### Survey of defect formation energy, maximum shift of a host atom and outward shift of the neighbours in point defects in crystals that contain strontium

This table brings together the defect formation energy, maximum shift of a host atom and outward shift of the neighbours of 14 point defects in crystals that contain strontium. The numbers come from calculations with PET-MAD-S 1.6 in UPET.

| crystal | crystal structure | defect | defect formation energy (eV) | max. shift of a host atom (Å) | mean outward shift of neighbours (Å) |
|---|---|---|---|---|---|
| SrN2 | I4/mmm | Sr vacancy, cell of 23 atoms | 0.7 | 0.04 | 0.035 |
| Sr2Al7In | C222 | Sr vacancy, cell of 29 atoms | 2.9 | 0.06 | -0.024 |
| Sr4AuPt3As4 | Pmm2 | Pt vacancy (site 2 of 3), cell of 23 atoms | 1.0 | 0.06 | 0.058 |
| BaSrSi4 | I-4m2 | Sr vacancy, cell of 29 atoms | 3.3 | 0.06 | -0.004 |
| SrHfSe6 | – | Se vacancy (4-fold site), sheet, cell of 31 atoms | 0.7 | 0.07 | 0.059 |
| SrCd2Sb2 | P-3m1 | Sr vacancy, cell of 44 atoms | 3.6 | 0.12 | -0.066 |
| SrCu2Sb2 | P4/nmm | Sr vacancy, cell of 29 atoms | 3.5 | 0.13 | -0.029 |
| Sr5Si3 | I4/mcm | Si vacancy (8-fold site), cell of 31 atoms | 1.7 | 0.27 | 0.122 |
| SrAg4SbAs | R3m | As-on-Sb antisite, cell of 28 atoms | -0.2 | 0.27 | -0.178 |
| SrS2 | I4/mcm | S vacancy, cell of 23 atoms | 1.4 | 0.29 | -0.292 |
| SrSi2 | P4_332 | Si vacancy, cell of 23 atoms | 0.6 | 0.46 | -0.021 |
| Sr2Pd4SbAs2P | P4mm | As-on-Pd antisite (next to 2 As and 2 P), cell of 30 atoms | 1.9 | 0.47 | 0.208 |
| SrGa2H2 | P-3m1 | Ga vacancy, cell of 29 atoms | 2.3 | 0.51 | 0.515 |
| SrPd2 | cubic Laves | Sr vacancy, cell of 23 atoms | -0.1 | 0.52 | -0.057 |

The Sr vacancy in SrPd2 stands out with the largest maximum shift of a host atom in the table (0.52 Å), and the Sr vacancy in SrN2 has the smallest maximum shift of a host atom (0.04 Å). The maximum shift of a host atom does not follow the defect formation energy in any obvious way here. Defect energies are for neutral defects, with atoms exchanged with the pure elements.